**A table of outward shift of the neighbours, defect formation energy, gap between filled and empty levels and maximum shift of a host atom for point defects in crystals that contain phosphorus**

For this exercise we take 10 point defects in crystals that contain phosphorus and tabulate their outward shift of the neighbours, defect formation energy, gap between filled and empty levels and maximum shift of a host atom, values that were calculated with PBE using VASP.

\begin{tabular}{lrrrrrr}
\hline
crystal & crystal structure & defect & mean outward shift of neighbours (Å) & defect formation energy (eV) & gap between filled and empty levels (eV) & max. shift of a host atom (Å) \\
\hline
AlGa5P6 & P3m1 & P-on-Ga antisite (site 2 of 5), cell of 36 atoms & 0.041 & 2.6 & 0.247 & 0.082 \\
GaAlP2 & R3m & Ga-on-Al antisite, cell of 28 atoms & 0.005 & 0.4 & 1.631 & 0.006 \\
In2AsP & R3m & P vacancy (site 2 of 2), cell of 31 atoms & -0.112 & 2.2 & 0.000 & 0.368 \\
In3SbP2 & C222 & In-on-P antisite (site 3 of 3), cell of 24 atoms & 0.193 & 1.5 & 0.000 & 0.288 \\
Ga2In3As4P & R3m & In vacancy (next to 3 As and 1 P), cell of 29 atoms & -0.349 & 3.0 & 0.000 & 0.413 \\
KSbP2S7 & C2 & S vacancy (site 1 of 4), cell of 32 atoms & -0.430 & 0.3 & 2.313 & 1.302 \\
Al2PN & Cm & Al-on-P antisite, −2.25\% biaxial strain in the (10-10) plane, cell of 32 atoms & -0.122 & 2.1 & 0.000 & 0.765 \\
AlInAsP & Pm & In-on-As antisite (site 2 of 3), cell of 24 atoms & 0.150 & 2.7 & 0.000 & 0.231 \\
GaInAsP & R3m & Ga-on-In antisite, cell of 28 atoms & -0.137 & -0.3 & 0.143 & 0.144 \\
Al2In3P5 & Imm2 & In-on-Al antisite, cell of 30 atoms & 0.147 & 0.8 & 1.165 & 0.151 \\
\hline
\end{tabular}

The 4 crystals that contain arsenic have a mean gap between filled and empty levels of 0.036 eV, while the others average 0.893 eV. The gap between filled and empty levels and the defect formation energy tend to move in opposite directions: where the gap between filled and empty levels is larger, the defect formation energy is usually lower. One exception is the P-on-Ga antisite in AlGa5P6 compared with the In-on-P antisite in In3SbP2. Its gap between filled and empty levels of 0.247 eV exceeds the 0.000 eV of the In-on-P antisite in In3SbP2, while its defect formation energy of 2.6 eV is higher than the 1.5 eV of the In-on-P antisite in In3SbP2. Each defect is neutral, and its energy is calculated for atoms exchanged with the pure elements.